The band gap and effective hole mass of crystals that contain germanium from calculation

For 9 crystals that contain germanium, the band gap and effective hole mass were computed with GPAW 26.7.0 using GLLB-SC. The values are collected in the table below. Before these calculations, all structures were relaxed with r2SCAN+rVV10. The mean atomic mass is not a calculated result. It follows directly from the chemical formula.

```
crystal            band gap (eV)  mean atomic mass (u)  hole mass (mₑ)
Ge4Te3Se (Pmc2_1)          0.783                    94            0.16
Ge4Te2SeS (Pm)             0.815                    82            0.24
GeBiSbTe4 (C2/m)           0.848                   131            0.13
Ge3SnTeSe3 (Pm)            0.984                    88            0.44
GeSnSeS (Pm)               1.133                    76            0.51
ScGe2SbS5 (P3m1)           1.297                    52            1.06
GeO (P4/nmm)               1.561                    44            1.84
Ge4Se3S (Pm)               1.629                    70            1.25
Ge2SeS (P2_1/c)            1.671                    64            1.07
```

Crystals with a larger band gap tend to have a larger effective hole mass as well. Counter to this trend, the band gap of Ge2SeS (1.671 eV) is larger than that of GeO (1.561 eV), and yet the effective hole mass of Ge2SeS (1.07 mₑ) is smaller than that of GeO (1.84 mₑ).